Results for point defects in crystals that contain tungsten: change in volume per atom and distance to the site's neighbours

This table holds the change in volume per atom and distance to the site's neighbours of 8 point defects in crystals that contain tungsten. All values were computed in UPET 0.3.1 at the PET-OMat-S level.

| crystal | crystal structure | defect | change in volume (%) | mean distance to neighbours (Å) |
|---|---|---|---|---|
| Ti3WCN | Imm2 | 12.5% Mo | 0.0 | 2.086 |
| ZrWC | P3m1 | Hf-doped, cell of 27 atoms | -0.3 | 2.257 |
| ZrWS2 | Pmm2 | 6.25% Se | 0.9 | 2.651 |
| YTaW4 | F-43m | Zr-doped, cell of 24 atoms | 0.8 | 3.239 |
| TiWO5 | Cc | Ta-doped, cell of 28 atoms | 0.9 | 1.996 |
| CaWO4 | I4_1/a | 25% Mg | -4.2 | 2.365 |
| Nb2WMo | P2/m | 6.25% Sc | 0.3 | 2.843 |
| WSi2 | I4/mmm | 25% Ni, −3.6% biaxial strain in the (001) plane | 2.0 | 2.609 |

Sorted by distance to the site's neighbours, the crystals show no clear pattern in their changes in volume per atom. The largest distance to the site's neighbours in the set belongs to Zr-doped YTaW4 at 3.239 Å, the smallest to Ta-doped TiWO5 at 1.996 Å.